The values in the table are computed ones: the effective electron mass and volume per atom of 11 crystals that contain fluorine, from LDA runs in GPAW. Measured volumes are usually slightly larger than those from LDA, and measured densities correspondingly slightly lower.

```json
[
  {"crystal": "BiTeF", "structure": "P6_3mc", "electron mass (mₑ)": 0.252, "volume per atom (Å³)": 25.4},
  {"crystal": "RbNiF3", "structure": "cubic perovskite", "electron mass (mₑ)": 2.213, "volume per atom (Å³)": 12.4},
  {"crystal": "BaAgSF", "structure": "P4/nmm", "electron mass (mₑ)": 0.341, "volume per atom (Å³)": 19.5},
  {"crystal": "SnF4", "structure": "I4/mmm", "electron mass (mₑ)": 0.539, "volume per atom (Å³)": 12.2},
  {"crystal": "Cs2InBiF6", "structure": "Fm-3m", "electron mass (mₑ)": 0.359, "volume per atom (Å³)": 20.9},
  {"crystal": "LiF", "structure": "rock salt", "electron mass (mₑ)": 0.929, "volume per atom (Å³)": 7.7},
  {"crystal": "NaGaF4", "structure": "R-3m", "electron mass (mₑ)": 0.534, "volume per atom (Å³)": 10.6},
  {"crystal": "CsPbBr2F", "structure": "P4/mmm", "electron mass (mₑ)": 0.198, "volume per atom (Å³)": 32.2},
  {"crystal": "LiHF2", "structure": "R-3m", "electron mass (mₑ)": 0.754, "volume per atom (Å³)": 8.0},
  {"crystal": "BaCuSF", "structure": "P4/nmm", "electron mass (mₑ)": 0.482, "volume per atom (Å³)": 17.8},
  {"crystal": "RbGaF4", "structure": "I-4m2", "electron mass (mₑ)": 0.574, "volume per atom (Å³)": 15.9}
]
```

There is a tendency in the table: a larger volume per atom mostly comes with a smaller effective electron mass. Compare RbNiF3 with NaGaF4. Although RbNiF3 has a larger volume per atom (12.4 Å³ versus 10.6 Å³), its effective electron mass is larger (2.213 mₑ versus 0.534 mₑ). The volume per atom of RbNiF3 (12.4 Å³) is very close to that of SnF4 (12.2 Å³), while the effective electron mass is clearly different: 2.213 mₑ for RbNiF3 and 0.539 mₑ for SnF4. The largest volume per atom belongs to CsPbBr2F (32.2 Å³), the smallest volume per atom to LiF (7.7 Å³).